### Results for crystals that contain rhodium: elastic constant C11, elastic constant C12 and volume per atom

For 16 crystals that contain rhodium, the elastic constant C11, elastic constant C12 and volume per atom were computed at the PBE level in the unnamed code and are listed here.

```json
[
  {"crystal": "PtRhPb4 (I422)", "C11 (GPa)": 117, "C12 (GPa)": 54.19, "volume per atom (Å³)": 23.704},
  {"crystal": "AuRhSn2 (P-3m1)", "C11 (GPa)": 133, "C12 (GPa)": 93.42, "volume per atom (Å³)": 21.289},
  {"crystal": "Cs4PtRhF12 (P-3m1)", "C11 (GPa)": 34, "C12 (GPa)": 14.34, "volume per atom (Å³)": 20.276},
  {"crystal": "YRh (CsCl type)", "C11 (GPa)": 154, "C12 (GPa)": 87.04, "volume per atom (Å³)": 20.217},
  {"crystal": "Y3ScRh4 (Im-3m)", "C11 (GPa)": 151, "C12 (GPa)": 97.18, "volume per atom (Å³)": 19.401},
  {"crystal": "MnRh2Sn (Heusler)", "C11 (GPa)": 180, "C12 (GPa)": 167.66, "volume per atom (Å³)": 15.568},
  {"crystal": "TaRh3 (Cu3Au type)", "C11 (GPa)": 412, "C12 (GPa)": 188.62, "volume per atom (Å³)": 14.736},
  {"crystal": "NbRh3 (Cu3Au type)", "C11 (GPa)": 399, "C12 (GPa)": 179.37, "volume per atom (Å³)": 14.733},
  {"crystal": "AlRh (P3m1)", "C11 (GPa)": 240, "C12 (GPa)": 89.50, "volume per atom (Å³)": 14.512},
  {"crystal": "RhRu3 (P-6m2)", "C11 (GPa)": 536, "C12 (GPa)": 180.02, "volume per atom (Å³)": 13.845},
  {"crystal": "Zn2RhRu (Heusler)", "C11 (GPa)": 209, "C12 (GPa)": 159.36, "volume per atom (Å³)": 13.818},
  {"crystal": "LiRh2Si2 (P4/mbm)", "C11 (GPa)": 238, "C12 (GPa)": 137.24, "volume per atom (Å³)": 13.641},
  {"crystal": "AlRh (CsCl type)", "C11 (GPa)": 289, "C12 (GPa)": 148.94, "volume per atom (Å³)": 13.517},
  {"crystal": "Al2RhRu (Heusler)", "C11 (GPa)": 362, "C12 (GPa)": 121.18, "volume per atom (Å³)": 13.477},
  {"crystal": "LaLuRh6B4 (P6/mmm)", "C11 (GPa)": 374, "C12 (GPa)": 118.32, "volume per atom (Å³)": 13.473},
  {"crystal": "Rh2O3 (R-3c)", "C11 (GPa)": 346, "C12 (GPa)": 175.97, "volume per atom (Å³)": 10.843}
]
```

Of the crystals in the table, TaRh3 had the highest elastic constant C12 (188.62 GPa) and Cs4PtRhF12 the lowest elastic constant C12 (14.34 GPa). There was a general trend in the table for the elastic constant C12 to be higher when the elastic constant C11 was higher. LaLuRh6B4 and MnRh2Sn went against the tendency. The elastic constant C11 was higher for LaLuRh6B4 (374 GPa) than for MnRh2Sn (180 GPa), while the elastic constant C12 of LaLuRh6B4 (118.32 GPa) was lower than that of MnRh2Sn (167.66 GPa).